### Results for crystals that contain indium: band gaps

For 11 crystals that contain indium, band gaps were calculated with WC in PySCF 2.15.1. The table sums up what came out. All structures used here come from an earlier relaxation with r2SCAN. Keep in mind that the mean atomic mass is taken from the formula rather than calculated. As usual with this kind of calculation, it is not clear that every crystal here can be made. Some exist only on paper.

| crystal | mean atomic mass (u) | band gap (eV) |
|---|---|---|
| ScInW2O8 (P-3m1) | 55 | 3.29 |
| Al5InAs5P (Pm) | 55 | 1.16 |
| AlInAsP (Cm) | 62 | 1.00 |
| InBN2 (P3m1) | 38 | 0.92 |
| Al2InAs3 (P3m1) | 66 | 0.77 |
| GaInN2 (I-42d) | 53 | 0.34 |
| AlIn5As5P (Pm) | 84 | 0.00 |
| In6As5P (Pm) | 91 | 0.00 |
| In4Au (Ccce) | 131 | 0.00 |
| Ga3InAs4 (P-43m) | 78 | 0.00 |
| InAgSe2 (I-42d) | 95 | 0.00 |

In most cases a higher mean atomic mass goes along with a smaller band gap. Compare AlInAsP with GaInN2: AlInAsP has the higher mean atomic mass, 62 u against 53 u, and still its band gap is larger, 1.00 eV against 0.34 eV. Another exception is ScInW2O8 compared with InBN2. ScInW2O8 has the higher mean atomic mass (55 u against 38 u), yet its band gap of 3.29 eV is larger than the 0.92 eV of InBN2.